The following table contains band gaps for 8 crystals that contain titanium. The values were calculated with Quantum ESPRESSO at the LDA level. Prior to these calculations, all structures were relaxed using PBEsol. Mean atomic masses are obtained from the formulas alone and were not calculated.

```json
[
  {"crystal": "BaTi2PbS6 (P4/mmm)", "band gap (eV)": 0.00, "mean atomic mass (u)": 63.26},
  {"crystal": "Ba2HfTiO6 (P4/mmm)", "band gap (eV)": 2.30, "mean atomic mass (u)": 59.70},
  {"crystal": "TiGeO3 (R-3)", "band gap (eV)": 1.06, "mean atomic mass (u)": 33.70},
  {"crystal": "ZrTiSi2O8 (Pm)", "band gap (eV)": 4.18, "mean atomic mass (u)": 26.94},
  {"crystal": "Ti2TaNbO8 (C2/m)", "band gap (eV)": 0.00, "mean atomic mass (u)": 41.47},
  {"crystal": "TiW2CN2 (P-6m2)", "band gap (eV)": 0.00, "mean atomic mass (u)": 75.93},
  {"crystal": "TiTaSi2 (R-3m)", "band gap (eV)": 0.00, "mean atomic mass (u)": 71.25},
  {"crystal": "La3Ti2N3O4 (I-4m2)", "band gap (eV)": 0.91, "mean atomic mass (u)": 51.54}
]
```

The 5 crystals that contain oxygen have a mean band gap of 1.69 eV, the others one of 0.00 eV. Crystals with a higher mean atomic mass tend to have a smaller band gap. This tendency is not followed by Ba2HfTiO6 and Ti2TaNbO8. Although Ba2HfTiO6 has the higher mean atomic mass (59.70 u against 41.47 u), its band gap is larger (2.30 eV against 0.00 eV).

Such calculations give no indication of whether every one of these crystals can be made, and some of them exist only on paper.